Elastic constant C13 and elastic constant C33 for a set of crystals of space group P-6m2

For 10 crystals of space group P-6m2, elastic constant C13 and elastic constant C33 were computed with UPET at the PET-OMAD-S level and are collected below.

```json
[
  {"crystal": "Cd3Si3B2C2", "C13 (GPa)": 63, "C33 (GPa)": 139.2},
  {"crystal": "Mg2BrCl3", "C13 (GPa)": 13, "C33 (GPa)": 134.6},
  {"crystal": "Ti2P4Te", "C13 (GPa)": 17, "C33 (GPa)": 198.1},
  {"crystal": "Nb4PC2S", "C13 (GPa)": 156, "C33 (GPa)": 318.7},
  {"crystal": "HfTaN2", "C13 (GPa)": 171, "C33 (GPa)": 473.5},
  {"crystal": "La2ZnPtGe2", "C13 (GPa)": 51, "C33 (GPa)": 88.8},
  {"crystal": "Sc2TaNbN4", "C13 (GPa)": 145, "C33 (GPa)": 484.5},
  {"crystal": "AgAu2Sn", "C13 (GPa)": 76, "C33 (GPa)": 159.5},
  {"crystal": "HfNb3N4", "C13 (GPa)": 177, "C33 (GPa)": 484.9},
  {"crystal": "Rb3Ag3Bi2", "C13 (GPa)": 10, "C33 (GPa)": 17.1}
]
```

We find the lowest elastic constant C13 for Rb3Ag3Bi2, 10 GPa, and the highest for HfNb3N4, 177 GPa. In general, elastic constant C33 and elastic constant C13 rise together in this set. An exception is Ti2P4Te, whose elastic constant C33 of 198.1 GPa exceeds that of Cd3Si3B2C2 (139.2 GPa), yet whose elastic constant C13 (17 GPa) is lower than that of Cd3Si3B2C2 (63 GPa). The 3 crystals that contain nitrogen have a mean elastic constant C13 of 164 GPa, the others 55 GPa.

Calculations of this kind do not show whether all of these crystals can be made, and some exist only on paper.